# Calculated product of resistivity and mean free path, volume per atom and density across crystals of the Cu3Au type

Calculations with r2SCAN in the unnamed code supplied the product of resistivity and mean free path, volume per atom and density shown here for 10 crystals of the Cu3Au type.

```json
[
  {"crystal": "Ag3Sn", "resistivity × mean free path (×10⁻¹⁶ Ω m²)": 9.6, "volume per atom (Å³)": 18.863, "density (g/cm³)": 9.734},
  {"crystal": "Ti3In", "resistivity × mean free path (×10⁻¹⁶ Ω m²)": 13.8, "volume per atom (Å³)": 17.916, "density (g/cm³)": 5.988},
  {"crystal": "Ta3Ag", "resistivity × mean free path (×10⁻¹⁶ Ω m²)": 7.1, "volume per atom (Å³)": 17.701, "density (g/cm³)": 15.261},
  {"crystal": "AgAu3", "resistivity × mean free path (×10⁻¹⁶ Ω m²)": 9.5, "volume per atom (Å³)": 17.414, "density (g/cm³)": 16.658},
  {"crystal": "Au3Pd", "resistivity × mean free path (×10⁻¹⁶ Ω m²)": 9.9, "volume per atom (Å³)": 16.834, "density (g/cm³)": 17.196},
  {"crystal": "LuPd3", "resistivity × mean free path (×10⁻¹⁶ Ω m²)": 13.0, "volume per atom (Å³)": 16.598, "density (g/cm³)": 12.361},
  {"crystal": "Ag3Pd", "resistivity × mean free path (×10⁻¹⁶ Ω m²)": 10.0, "volume per atom (Å³)": 16.596, "density (g/cm³)": 10.756},
  {"crystal": "Pt3Sn", "resistivity × mean free path (×10⁻¹⁶ Ω m²)": 31.6, "volume per atom (Å³)": 16.304, "density (g/cm³)": 17.925},
  {"crystal": "AgMo3", "resistivity × mean free path (×10⁻¹⁶ Ω m²)": 7.8, "volume per atom (Å³)": 15.697, "density (g/cm³)": 10.465},
  {"crystal": "Cu3Pd", "resistivity × mean free path (×10⁻¹⁶ Ω m²)": 8.0, "volume per atom (Å³)": 12.379, "density (g/cm³)": 9.962}
]
```

Here, product of resistivity and mean free path and density show no consistent connection. At 31.6 ×10⁻¹⁶ Ω m², the product of resistivity and mean free path of Pt3Sn is the largest listed. Ta3Ag sits at the other end with 7.1 ×10⁻¹⁶ Ω m². In Cu3Pd 8.0 ×10⁻¹⁶ Ω m², Ag3Pd 10.0 ×10⁻¹⁶ Ω m², Au3Pd 9.9 ×10⁻¹⁶ Ω m², a single element moves down its group, and the product of resistivity and mean free path changes direction along the way. Splitting the table, the 5 crystals that contain silver average 8.8 ×10⁻¹⁶ Ω m² in product of resistivity and mean free path, while the others average 15.3 ×10⁻¹⁶ Ω m².